**Calculated mean nearest-neighbour distance, surface energy, work function and density of states near the Fermi level of films with (110) faces**

The following 15 films with (110) faces are shown with mean nearest-neighbour distance, surface energy, work function and density of states near the Fermi level. The calculations used r2SCAN and were run in the unnamed plane-wave code.

| crystal | crystal structure | film | mean nearest-neighbour distance (Å) | surface energy (J/m²) | work function (eV) | DOS within 0.2 eV of the Fermi level (states/eV per atom) |
|---|---|---|---|---|---|---|
| LaC2(110) | I4/mmm | 8.4 Å | 1.74 | 0.65 | 2.3 | 0.3 |
| Li2GaAu(110) | F-43m | 6.5 Å | 2.58 | 0.93 | 3.7 | 0.4 |
| HfTi2CN2(110) | I4/mmm | 8.8 Å | 2.08 | 1.37 | 2.9 | 0.3 |
| TiTaNb2C4(110) | P4mm | 8.8 Å | 2.12 | 1.55 | 3.5 | 0.3 |
| Hf2TiC3(110) | I4/mmm | 9.0 Å | 2.20 | 1.78 | 4.1 | 0.1 |
| Ti2AlGa(110) | Pmmm | 6.9 Å | 2.75 | 1.79 | 4.4 | 1.0 |
| TiSiGe(110) | F222 | 8.4 Å | 2.53 | 1.96 | 4.0 | 0.5 |
| Sc2Ta2GaAs(110) | F222 | 6.8 Å | 2.70 | 1.98 | 3.5 | 0.6 |
| TiCu(110) | P4/nmm | 8.8 Å | 2.53 | 2.01 | 4.4 | 0.7 |
| Ti(110) | fcc | 8.6 Å | 2.78 | 2.01 | 3.3 | 1.2 |
| Pt(110) | fcc | 9.7 Å | 2.68 | 2.05 | 5.2 | 1.6 |
| Al5CoRu4(110) | P4/mmm | 8.3 Å | 2.53 | 2.44 | 4.8 | 0.9 |
| ZrOs(110) | CsCl type | 9.3 Å | 2.76 | 2.56 | 4.4 | 0.7 |
| Ta8Co(110) | I4/mmm | 20.3 Å | 2.74 | 2.68 | 4.9 | 0.9 |
| NbC(110) | rock salt | 7.9 Å | 2.15 | 3.26 | 3.7 | 0.4 |

Most pairs of crystals follow one pattern. The one with the larger mean nearest-neighbour distance also has the higher density of states near the Fermi level. Not every pair fits. For ZrOs(110) the mean nearest-neighbour distance is 2.76 Å, for Pt(110) it is 2.68 Å, so ZrOs(110) has the larger mean nearest-neighbour distance. Its density of states near the Fermi level, 0.7 states/eV per atom, is still lower than that of Pt(110), 1.6 states/eV per atom.

At 1.6 states/eV per atom, the density of states near the Fermi level of Pt(110) is the highest here. The density of states near the Fermi level of Hf2TiC3(110), 0.1 states/eV per atom, is the lowest. Sc2Ta2GaAs(110) and Pt(110) have nearly the same mean nearest-neighbour distance, 2.70 Å and 2.68 Å. Their density of states near the Fermi level differs clearly, 0.6 states/eV per atom against 1.6 states/eV per atom.